For 7 point defects in crystals that contain tin, gap between filled and empty levels and defect formation energy were calculated with r2SCAN+D3(BJ)-ATM, using the unnamed plane-wave code. The table gives the results.

```
crystal,crystal structure,defect,gap between filled and empty levels (eV),defect formation energy (eV)
Al2Ga2SnO8,C2/m,"O vacancy (site 3 of 4), cell of 38 atoms",2.439,6.4
SiGe4SnN8,I-4,"Si-on-Ge antisite, cell of 28 atoms",2.291,-2.4
Ba3Ti2SnO9,Cmm2,"O vacancy (next to 1 Sn and 1 Ti), cell of 29 atoms",1.881,4.6
Si2Ge2SnC,P3m1,"Si-on-Ge antisite (3-fold site), −2% biaxial strain in the (0001) plane, cell of 54 atoms",0.000,-0.1
GeSnO4,Cmmm,"Ge vacancy, cell of 23 atoms",0.000,12.5
Cu4SnP10,R3m,"Cu vacancy (3-fold site), cell of 29 atoms",0.000,1.6
Zr2Sn2SeS7,Cm,"Sn-on-S antisite (site 2 of 5), cell of 24 atoms",0.000,1.5
```

Across these crystals, defect formation energy does not follow gap between filled and empty levels in any clear way. Mean defect formation energy: 7.8 eV for the 3 crystals that contain oxygen, 0.2 eV for the others. For these energies, the defects carry no charge and atoms are exchanged with the pure elements.